Crystals of three elements compared by density of states near the Fermi level, Fermi velocity and mean nearest-neighbour distance

For 7 crystals of three elements we calculated the density of states near the Fermi level, Fermi velocity and mean nearest-neighbour distance with HSE03, using the unnamed plane-wave code. The results are collected in the table below.

```
crystal,structure,DOS within 0.2 eV of the Fermi level (states/eV per atom),mean Fermi velocity (×10⁵ m/s),mean nearest-neighbour distance (Å)
HfMo2N,Cmmm,0.587,4.214,2.1353
HfW2N,Cmmm,0.568,3.834,2.1440
InCu2N,R-3m,0.354,7.359,2.2699
HfTi2N,Cmmm,0.320,4.509,2.1031
InCd2N,R-3m,0.265,6.609,2.5482
Zn2InN,R-3m,0.237,5.891,2.3553
Mg2InN,R-3m,0.181,6.105,2.3935
```

The largest mean nearest-neighbour distance in the table belongs to InCd2N, and the smallest mean nearest-neighbour distance belongs to HfTi2N. The table shows an inverse tendency between mean nearest-neighbour distance and density of states near the Fermi level. A larger mean nearest-neighbour distance mostly comes with a lower density of states near the Fermi level. When HfW2N and HfTi2N are compared, the tendency is reversed: HfW2N has the larger mean nearest-neighbour distance, 2.1440 Å against 2.1031 Å, yet its density of states near the Fermi level is higher, 0.568 states/eV per atom against 0.320 states/eV per atom.